Computed volume per atom and density for crystals of space group P6_3/mmc

For 12 crystals of space group P6_3/mmc, we calculate the volume per atom and density with PBEsol, running the calculations in VASP 6.6.1, and collect the results in the table below.

| crystal | volume per atom (Å³) | density (g/cm³) |
|---|---|---|
| VBeN2 | 7.470 | 4.889 |
| Ni2Pd | 12.146 | 10.200 |
| NiAgO2 | 11.096 | 7.429 |
| In2CuSn3 | 24.836 | 7.236 |
| Nb2AlC | 14.302 | 6.525 |
| CuTe | 24.265 | 6.540 |
| Ca2Sn | 29.045 | 3.790 |
| TiCo2 | 11.728 | 7.822 |
| Ti2VC2 | 11.429 | 4.960 |
| YInCd2O5 | 15.078 | 6.223 |
| Zr2CS | 15.047 | 6.250 |
| HgSn3 | 25.520 | 9.056 |

Between Ca2Sn, at 3.790 g/cm³, and Ni2Pd, at 10.200 g/cm³, lie the densities of all the other crystals. This set of crystals reveals no clear connection between the volume per atom and the density. The density of a crystal is the mean atomic mass divided by the volume per atom. In units of u and Å³, this ratio times 1.6605 gives g/cm³.